Calculated formation energy and mean nearest-neighbour distance of crystals that contain aluminium

For this exercise we took 11 crystals that contain aluminium and calculated their formation energy and mean nearest-neighbour distance with PET-OMAD-S, using UPET 0.3.1. The results are in the table. The mean atomic mass depended only on the formula, so it was not part of the calculated results.

| crystal | structure | formation energy (eV/atom) | mean atomic mass (u) | mean nearest-neighbour distance (Å) |
|---|---|---|---|---|
| GaAl3N4 | Cm | -1.270 | 26 | 1.90 |
| Al2InN3 | Immm | -0.714 | 35 | 2.04 |
| Al6GaBP8 | P-42m | -0.459 | 31 | 2.25 |
| AlGa5As6 | Pmm2 | -0.329 | 69 | 2.45 |
| ScAlInAs3 | Imm2 | -0.454 | 69 | 2.55 |
| AlGaCu6 | Pmm2 | -0.166 | 60 | 2.56 |
| Al4GaSb5 | Imm2 | -0.118 | 79 | 2.66 |
| ZnAl | Cmmm | 0.088 | 46 | 2.67 |
| TaAl6W | P4/mmm | -0.222 | 66 | 2.69 |
| TaAl5 | P6_322 | -0.176 | 53 | 2.79 |
| Ti3Al | P6_3/mmc | -0.279 | 43 | 2.80 |

Looking down the formation energy column, we found the largest value for ZnAl (0.088 eV/atom) and the smallest for GaAl3N4 (-1.270 eV/atom). When we sorted the crystals by formation energy, the mean nearest-neighbour distance mostly rose along with it: where the formation energy was higher, the mean nearest-neighbour distance was usually larger too. The trend did not hold for every pair. Al4GaSb5 had the higher formation energy (-0.118 eV/atom against -0.279 eV/atom), yet its mean nearest-neighbour distance (2.66 Å) was smaller than that of Ti3Al (2.80 Å).